### Density, band gap, effective electron mass and mean nearest-neighbour distance for a set of crystals that contain zinc

Below are 15 crystals that contain zinc with their density, band gap, effective electron mass and mean nearest-neighbour distance, as calculated using VASP with r2SCAN.

```
crystal      structure  density (g/cm³)  band gap (eV)  electron mass (mₑ)  mean nearest-neighbour distance (Å)
MgZn3C4N8           C2             2.98           3.95               0.754                                 1.42
Mg3Zn3TeS5        P3m1             3.42           0.99               0.225                                 2.39
ZnP2            P2_1/c             3.60           0.98               0.301                                 2.24
ZnAl4As4S          R3m             3.77           1.82               0.340                                 2.40
Mg3Zn3As4        P-42m             4.37           0.39               0.184                                 2.58
MgZn2O3           Imm2             4.75           1.98               0.266                                 1.97
CaZn3F8          Pm-3m             4.83           4.56               0.452                                 2.20
Zn2Al3GaO8          Cm             4.89           2.93               0.335                                 1.90
CsZnAs           P-6m2             4.93           0.74               0.086                                 2.91
Zn2Cd3Se2S3         Cm             4.97           1.52               0.141                                 2.44
TiZnO3          I4/mcm             5.13           2.09               0.322                                 1.98
ZnCd4Se5         I-4m2             5.48           1.10               0.098                                 2.60
Zn4Te3Se         P-4m2             5.56           1.61               0.118                                 2.58
ZnCd3Te3Se        Amm2             5.63           1.08               0.097                                 2.66
ZnTeO4            P2/c             6.37           1.45               0.265                                 1.92
```

At the top of the mean nearest-neighbour distance range sits CsZnAs with 2.91 Å. At the bottom is MgZn3C4N8 with 1.42 Å. Mean nearest-neighbour distance and effective electron mass tend to move in opposite directions here, with some exceptions. Compare ZnAl4As4S with ZnTeO4. The mean nearest-neighbour distance of ZnAl4As4S is larger (2.40 Å against 1.92 Å), yet its effective electron mass (0.340 mₑ) is larger than that of ZnTeO4 (0.265 mₑ).